Listed below are longitudinal speed of sound, Debye temperature and bulk modulus of 10 crystals of space group Fm-3m that contain cobalt. Every value was calculated with MACE-MPA-0 using MACE 0.3.16.

| crystal | longitudinal speed of sound (km/s) | elastic Debye temperature (K) | bulk modulus (GPa) |
|---|---|---|---|
| TiVCo6N2 | 7.20 | 602 | 239.3 |
| Fe2Co21B6 | 6.72 | 566 | 226.7 |
| Fe3Co | 6.65 | 535 | 209.5 |
| Co21Ni2B6 | 6.56 | 532 | 228.3 |
| Co8CN | 6.46 | 552 | 200.3 |
| Co21Pt2B6 | 6.18 | 480 | 244.2 |
| ZrCoF6 | 6.03 | 372 | 81.7 |
| TaNbCo6 | 6.03 | 469 | 238.2 |
| TaCo6W | 5.71 | 464 | 237.0 |
| MnCo6Pt | 5.32 | 440 | 169.8 |

The Debye temperature and the longitudinal speed of sound tend to rise together: a crystal whose Debye temperature is higher usually has a higher longitudinal speed of sound. TaCo6W runs against this: its Debye temperature is higher than that of ZrCoF6 (464 K against 372 K), yet its longitudinal speed of sound, 5.71 km/s, is lower than the 6.03 km/s of ZrCoF6. The Debye temperature is highest for TiVCo6N2 (602 K) and lowest for ZrCoF6 (372 K).